**Computed minimum direct gap and effective electron mass of crystals of four elements**

The table lists the minimum direct gap and effective electron mass of 12 crystals of four elements, which we calculate with vdW-DF in SIESTA. A relaxation with PBE precedes these calculations and fixes the structures.

```
crystal     structure  minimum direct gap (eV)  electron mass (mₑ)
Sr2ZrHfO6        Amm2                    3.937                0.61
SnPb4SeS4        I4mm                    0.547                0.24
Sc2AlIn3N6       P2/m                    0.986                0.12
AlInCdO4         Imma                    1.575                0.22
Li2SbH2Cl          Pm                    0.794                0.10
LiTa2AgO6        Cmmm                    1.696                0.43
Sr2ZrPbO6        Amm2                    1.014                0.26
CuAgHgI4         P222                    0.791                0.22
LiTa2HO6           R3                    3.657                1.51
ZrSn2Pb3O9       Pmm2                    1.680                0.36
Ge2SnTe2Se       P3m1                    0.677                0.26
Li2H2NCl           Pm                    3.101                0.40
```

A larger effective electron mass tends to go with a larger minimum direct gap in this set. An exception is SnPb4SeS4, whose effective electron mass of 0.24 mₑ is larger than that of Sc2AlIn3N6 (0.12 mₑ), while its minimum direct gap, 0.547 eV, is smaller than that of Sc2AlIn3N6, 0.986 eV. The 3 crystals that contain hydrogen have a mean effective electron mass of 0.67 mₑ, the others one of 0.30 mₑ.

Some of these crystals exist only on paper, and calculations like these do not reveal whether every one of them can be made.